This table covers 11 point defects in crystals that contain gallium. Its columns give the maximum shift of a host atom and defect formation energy. The numbers come from PBEsol calculations run in the unnamed plane-wave code.

```
crystal     crystal structure                                                                                defect  max. shift of a host atom (Å)  defect formation energy (eV)
AlGaCu2Se4                I-4                                            Cu vacancy (site 1 of 2), cell of 39 atoms                           0.12                          0.38
Ga2SbAs                 P-4m2                                                   Sb-on-As antisite, cell of 32 atoms                           0.14                          0.37
GaIn2P3                  P3m1                                     Ga-on-In antisite (site 1 of 4), cell of 36 atoms                           0.17                         −0.41
GaInS2                 Pmn2_1                                                   In-on-Ga antisite, cell of 32 atoms                           0.19                          0.17
Ga3As2P                  Imm2                            As-on-Ga antisite (next to 2 As and 2 P), cell of 30 atoms                           0.20                          2.16
Ga7Sb4As3                  Cm                                                      F interstitial, cell of 29 atoms                           0.30                         −2.16
Ga2HgSe4                  I-4                                     Se-on-Ga antisite (site 2 of 2), cell of 35 atoms                           0.31                          3.07
Al3Ga4As7                 R3m                                            As vacancy (site 6 of 7), cell of 55 atoms                           0.53                          3.62
AlGa2SbP2                Imm2  P vacancy (next to 4 Ga), −2.25% biaxial strain in the (001) plane, cell of 29 atoms                           0.75                          2.82
Ga3In2Sb5                 R3m                                            Sb vacancy (site 1 of 5), cell of 29 atoms                           0.80                          1.79
Al2GaInN4                Pmm2                                                     Ga interstitial, cell of 33 atoms                           0.92                          6.77
```

- There is a tendency in the table. Crystals with a higher defect formation energy generally show a larger maximum shift of a host atom. It holds for most crystals, but not necessarily for all.
- The trend has exceptions, and the Cu vacancy in AlGaCu2Se4 and the F interstitial in Ga7Sb4As3 are one example. The Cu vacancy in AlGaCu2Se4 has a higher defect formation energy than the F interstitial in Ga7Sb4As3 (0.38 eV versus −2.16 eV). Still, the maximum shift of a host atom of the Cu vacancy in AlGaCu2Se4 is smaller (0.12 Å versus 0.30 Å).
- Which crystal has the largest maximum shift of a host atom? The answer is the Ga interstitial in Al2GaInN4, with 0.92 Å. The smallest maximum shift of a host atom is found for the Cu vacancy in AlGaCu2Se4, with 0.12 Å.
- The table contains 4 crystals that contain aluminium. For these, the mean maximum shift of a host atom comes to 0.58 Å. For all others it comes to 0.30 Å.

We treat only neutral defects. The defect energies are given for exchange of atoms with the pure elements.